### Calculated formation energy and density of states near the Fermi level of crystals that contain carbon

This table holds the formation energy and density of states near the Fermi level for 10 crystals that contain carbon. None of it is measured: the numbers were computed with PBEsol, using GPAW. The mean atomic mass is not a calculated result. It follows directly from the formula.

```json
[
  {"crystal": "Ti3C2F (P-4m2)", "mean atomic mass (u)": 31.10, "formation energy (eV/atom)": -0.89, "DOS within 0.2 eV of the Fermi level (states/eV per atom)": 0.9},
  {"crystal": "Mn6GeSnC2 (P4/mmm)", "mean atomic mass (u)": 54.50, "formation energy (eV/atom)": -0.10, "DOS within 0.2 eV of the Fermi level (states/eV per atom)": 0.7},
  {"crystal": "ZrMoCN (P-3m1)", "mean atomic mass (u)": 53.30, "formation energy (eV/atom)": -0.53, "DOS within 0.2 eV of the Fermi level (states/eV per atom)": 0.6},
  {"crystal": "VW3CN3 (Cm)", "mean atomic mass (u)": 82.06, "formation energy (eV/atom)": -0.35, "DOS within 0.2 eV of the Fermi level (states/eV per atom)": 0.4},
  {"crystal": "Pb2C (Imma)", "mean atomic mass (u)": 142.14, "formation energy (eV/atom)": 0.78, "DOS within 0.2 eV of the Fermi level (states/eV per atom)": 0.4},
  {"crystal": "BaPd2TeC (P4mm)", "mean atomic mass (u)": 97.96, "formation energy (eV/atom)": -0.09, "DOS within 0.2 eV of the Fermi level (states/eV per atom)": 0.4},
  {"crystal": "ZrTaInC (P-6m2)", "mean atomic mass (u)": 99.75, "formation energy (eV/atom)": -0.65, "DOS within 0.2 eV of the Fermi level (states/eV per atom)": 0.3},
  {"crystal": "Hf3TiAl2C2 (P3m1)", "mean atomic mass (u)": 82.67, "formation energy (eV/atom)": -0.71, "DOS within 0.2 eV of the Fermi level (states/eV per atom)": 0.3},
  {"crystal": "ZrHf2WC4 (C2/m)", "mean atomic mass (u)": 85.01, "formation energy (eV/atom)": -0.75, "DOS within 0.2 eV of the Fermi level (states/eV per atom)": 0.3},
  {"crystal": "Na6SeC (P-6m2)", "mean atomic mass (u)": 28.62, "formation energy (eV/atom)": 0.15, "DOS within 0.2 eV of the Fermi level (states/eV per atom)": 0.2}
]
```

Do not look for a trend between the mean atomic mass and the density of states near the Fermi level here, because the table does not show one. Of all the entries, Ti3C2F has the highest density of states near the Fermi level, at 0.9 states/eV per atom, and Na6SeC has the lowest, at 0.2 states/eV per atom.